The table lists the band gaps of 10 crystals that contain tin, as calculated with WC in GPAW. Prior to these calculations, all structures were relaxed with HSE06. It should be kept in mind that the mean atomic mass is given by the formula alone.

```
crystal    structure  mean atomic mass (u)  band gap (eV)
ZnIn2SnP4       Pmm2                    67          0.225
ZnIn2SnP4      I-42m                    67          0.573
ZnSnO3           R3c                    46          1.345
Ca2SiSnP4        I-4                    44          1.338
Cu2ZnSnS4        I-4                    55          0.176
CdSn5S6         C2/m                    75          0.193
SnPbTe2          R3m                   145          0.388
SnPbTeSe          Pm                   133          0.426
SnO2          rutile                    50          1.062
Si3Sn3N8          C2                    39          1.362
```

The band gap ranges from 0.176 eV for Cu2ZnSnS4 to 1.362 eV for Si3Sn3N8. Where the band gap is larger, the mean atomic mass is mostly lower. Against the trend, a larger band gap is found for SnPbTeSe than for Cu2ZnSnS4 (0.426 eV and 0.176 eV), whereas the mean atomic mass of SnPbTeSe is higher: 133 u, compared with 55 u.